### Density, maximum zone-centre phonon frequency without LO shift, minimum optical phonon frequency and volume per atom of crystals that contain chromium

This data set holds 7 crystals that contain chromium with their density, maximum zone-centre phonon frequency without LO shift, minimum optical phonon frequency and volume per atom, all calculated with MACE-MPA-0 using MACE 0.3.16.

| crystal | structure | density (g/cm³) | max. phonon at Γ, no LO shift (cm⁻¹) | min. optical phonon at Γ (cm⁻¹) | volume per atom (Å³) |
|---|---|---|---|---|---|
| Hf2CrCN2 | I4/mmm | 11.547 | 555.84 | 98.58 | 10.762 |
| CrBiO3 | R3c | 8.138 | 690.25 | 84.34 | 12.609 |
| CrRe2O9 | P4/mmm | 5.769 | 846.08 | −205.65 | 13.634 |
| Cr2InAgO8 | I-4 | 5.097 | 793.24 | −60.86 | 12.344 |
| Cr2AlSbSe6 | R3 | 4.980 | 258.29 | 33.59 | 24.225 |
| Zr3Ti3CrN7 | Cm | 6.291 | 537.19 | 121.14 | 10.697 |
| Ti2CrCN2 | P3m1 | 5.708 | 578.90 | 116.51 | 9.103 |

- Cr2AlSbSe6 came out with the largest volume per atom (24.225 Å³), while Ti2CrCN2 had the smallest (9.103 Å³).
- In most pairs of crystals, the one with the higher minimum optical phonon frequency had the smaller volume per atom.
- Not every pair followed it. CrBiO3 had a higher minimum optical phonon frequency than Cr2InAgO8 (84.34 cm⁻¹ against −60.86 cm⁻¹), but a volume per atom of 12.609 Å³, which was larger than the 12.344 Å³ of Cr2InAgO8.
- Averaged over the 3 crystals that contain nitrogen, the volume per atom was 10.187 Å³. For the remaining crystals the mean was 15.703 Å³.

A negative frequency in the phonon table stood for an imaginary one, which meant that the structure was not stable in this form. Whether every crystal in this data set can be made was not shown by these calculations. Some are known only on paper.